**Calculated values of mean nearest-neighbour distance, density and density of states near the Fermi level for crystals that contain ruthenium**

We calculate the mean nearest-neighbour distance, density and density of states near the Fermi level of 9 crystals that contain ruthenium with PBEsol in the unnamed code, and the table below gives the results.

| crystal | mean nearest-neighbour distance (Å) | density (g/cm³) | DOS within 0.2 eV of the Fermi level (states/eV per atom) |
|---|---|---|---|
| Sc3RuC4 (Immm) | 1.871 | 5.2 | 0.35 |
| Al3NiRu2 (Cmmm) | 2.520 | 7.4 | 0.27 |
| Cr3RuCN3 (P3m1) | 1.985 | 7.7 | 0.69 |
| TiRu2MoN4 (P3m1) | 2.041 | 8.5 | 0.73 |
| Nb2CuRu (Cmmm) | 2.736 | 9.7 | 0.85 |
| CoRu (Pm) | 2.516 | 11.2 | 1.34 |
| GaRu6Sn (P-6m2) | 2.681 | 11.6 | 1.46 |
| RuW3CN3 (P3m1) | 2.103 | 14.5 | 0.61 |
| PtRhRu2 (P4mm) | 2.647 | 15.1 | 1.07 |

Of all entries, GaRu6Sn shows the highest density of states near the Fermi level (1.46 states/eV per atom) and Al3NiRu2 the lowest density of states near the Fermi level (0.27 states/eV per atom). In most cases, a higher density goes with a higher density of states near the Fermi level. The tendency does not hold for RuW3CN3 and Nb2CuRu. Although RuW3CN3 has the higher density of the two, 14.5 g/cm³ against 9.7 g/cm³, its density of states near the Fermi level of 0.61 states/eV per atom is lower than the 0.85 states/eV per atom of Nb2CuRu. We split the table into the 3 crystals that contain carbon and the others. The mean density of states near the Fermi level is 0.55 states/eV per atom for the first group and 0.95 states/eV per atom for the second.